Using MS2 as implemented in VASP, the mean nearest-neighbour distance and net spin moment per atom of 9 crystals of four elements were calculated. The results are shown below. The mean atomic mass is taken from the formula of each crystal, not from the calculations.

```
crystal     structure  mean nearest-neighbour distance (Å)  net moment per atom (μB)  mean atomic mass (u)
RbNdMgHg        F-43m                                 3.55                      1.10                   114
LiNdMgHg        F-43m                                 3.15                      1.04                    94
CoCuAu4Sn2       I4mm                                 2.71                      0.24                   143
MnGaSe2I         P2/m                                 2.60                      1.00                    82
MgMnTeSe         Pmm2                                 2.59                      0.00                    71
MnGaSe2Br        P2/m                                 2.56                      1.00                    73
MnGaSe2Cl        P2/m                                 2.53                      1.00                    64
CoRuSiGe         P4mm                                 2.48                      0.23                    65
CoCu2SnS4        Fmm2                                 2.30                      0.00                    54
```

As a rule, though with some exceptions, the crystals with the larger mean nearest-neighbour distances also have the larger net spin moments per atom. For CoCuAu4Sn2 (mean nearest-neighbour distance 2.71 Å, net spin moment per atom 0.24 μB) and MnGaSe2Br (mean nearest-neighbour distance 2.56 Å, net spin moment per atom 1.00 μB), the tendency fails: the larger mean nearest-neighbour distance belongs to CoCuAu4Sn2, yet its net spin moment per atom is smaller.